Band gap, volume per atom and lattice parameter c for a set of crystals of space group Pnma that contain aluminium

Using CP2K 2026.2 at the PBE level, we obtained the band gap, volume per atom and lattice parameter c of 7 crystals of space group Pnma that contain aluminium, as listed below. The column of mean atomic masses follows from the composition alone and required no calculation.

| crystal | mean atomic mass (u) | band gap (eV) | volume per atom (Å³) | c (Å) |
|---|---|---|---|---|
| Al2SiO5 | 20.26 | 4.94 | 10.7 | 7.555 |
| ScAlO3 | 23.99 | 4.61 | 9.5 | 4.973 |
| Al2GeO5 | 25.82 | 3.57 | 11.3 | 7.704 |
| Al2SnO5 | 31.58 | 2.41 | 12.1 | 7.811 |
| YAlO3 | 32.78 | 5.72 | 10.4 | 5.216 |
| TiAl | 37.42 | 0.00 | 16.3 | 5.473 |
| AlNi | 42.84 | 0.00 | 12.3 | 5.022 |

- The band gap drops steadily down the group: Al2SiO5 4.94 eV, Al2GeO5 3.57 eV, Al2SnO5 2.41 eV.
- Across the table, band gap and volume per atom broadly move in opposite directions.
- Exceptions do occur. Al2SiO5 has a larger band gap than ScAlO3 (4.94 eV against 4.61 eV), yet its volume per atom is larger (10.7 Å³ against 9.5 Å³).